## Change in volume per atom, distance to the site's neighbours and maximum atomic spin moment for a set of point defects in crystals that contain iron

The table lists the change in volume per atom, distance to the site's neighbours and maximum atomic spin moment of 7 point defects in crystals that contain iron, calculated with PBE in GPAW.

```
crystal  crystal structure                      defect  change in volume (%)  mean distance to neighbours (Å)  max. spin moment of an atom (μB)
FeTeSe              Pmn2_1                    12.5% Mn                  0.66                             2.50                              1.41
TiFe2             P6_3/mmc                    12.5% Mo                  3.47                             2.48                              1.70
Fe2Ni            CdI2 type  Zn-doped, cell of 27 atoms                  0.50                             2.50                              2.58
Fe2CoNi             P4/mmm                      25% Cu                  0.41                             2.65                              2.75
BiFeO3                 R3c  Mn-doped, cell of 30 atoms                 -0.20                             2.01                              3.71
ScFeO3                 R32  Pt-doped, cell of 40 atoms                 -0.21                             2.05                              3.97
Al2FeF9              P-3m1                    16.7% Sn                  4.77                             1.97                              4.02
```

Of the crystals in the table, Fe2CoNi with 25% Cu has the largest distance to the site's neighbours (2.65 Å) and Al2FeF9 with 16.7% Sn has the smallest distance to the site's neighbours (1.97 Å). There is a general trend in the table. When the maximum atomic spin moment is larger, the distance to the site's neighbours is in most cases smaller. Not every pair follows the tendency. Fe2CoNi with 25% Cu has the larger maximum atomic spin moment (2.75 μB, compared with 1.70 μB for TiFe2 with 12.5% Mo), yet its distance to the site's neighbours is larger (2.65 Å, compared with 2.48 Å).